A survey of crystals of space group I-4: computed volume per atom and density

Calculations with UPET at the PET-MAD-S 1.6 level supply the volume per atom and density of the 9 crystals of space group I-4 assembled in the table.

| crystal | volume per atom (Å³) | density (g/cm³) |
|---|---|---|
| TiSi5N8 | 10.06 | 3.5 |
| AlIn2BN4 | 11.11 | 6.0 |
| LiAlGeO4 | 12.11 | 3.3 |
| ScGaIn2N4 | 14.21 | 5.8 |
| CdCu2GeS4 | 19.86 | 4.6 |
| MgCu2SnS4 | 20.63 | 4.0 |
| SiSnPb2P4 | 25.35 | 5.6 |
| MgIn2SnAs4 | 28.11 | 5.0 |
| ZnIn2Te4 | 34.17 | 5.6 |

LiAlGeO4 has the lowest density in the table, 3.3 g/cm³, whereas that of AlIn2BN4, 6.0 g/cm³, is the highest. The volumes per atom do not follow the densities in any recognisable way across these crystals. Density follows directly from two quantities, the mean atomic mass and the volume per atom: dividing the former, in u, by the latter, in Å³, and multiplying by 1.6605 yields the density in g/cm³. A mean density of 5.6 g/cm³ is found for the 4 crystals that contain indium, whereas the others reach an average of 4.2 g/cm³. Whether all of these crystals can be made is not something calculations of this kind can settle, and some of them exist only on paper.